Table of formation energy and mean nearest-neighbour distance for crystals of space group Amm2 that contain nitrogen

The following 9 crystals of space group Amm2 that contain nitrogen are shown with formation energy and mean nearest-neighbour distance. The calculations used PBEsol and were run in VASP. The mean atomic mass was not calculated with the other values. It is taken from the formula.

```
crystal    mean atomic mass (u)  formation energy (eV/atom)  mean nearest-neighbour distance (Å)
Hf3Ta5N8                  97.02                      -1.508                               2.2028
Zr3Ta5N8                  80.65                      -1.492                               2.2057
PbPN3                     56.04                       0.357                               1.7491
Hf3NbN2                  109.40                      -1.315                               2.1739
In2B2PN3                  40.53                       0.157                               1.7784
GePN3                     29.12                      -0.284                               1.6860
Zr2HfRuN2                 81.67                      -1.036                               2.1385
GaAl3N4                   25.84                      -1.249                               1.8796
GaB3As2N2                 35.00                       0.185                               1.8077
```

Zr3Ta5N8 has the largest mean nearest-neighbour distance in the table, 2.2057 Å. GePN3 has the smallest mean nearest-neighbour distance, 1.6860 Å. Most pairs of crystals follow one pattern. The one with the higher formation energy has the smaller mean nearest-neighbour distance. One exception is GaB3As2N2 against GePN3. GaB3As2N2 has the higher formation energy (0.185 eV/atom against -0.284 eV/atom), but its mean nearest-neighbour distance is larger: 1.8077 Å against 1.6860 Å. Not all of these crystals may be possible to make. The calculations do not show this. Some are known only on paper.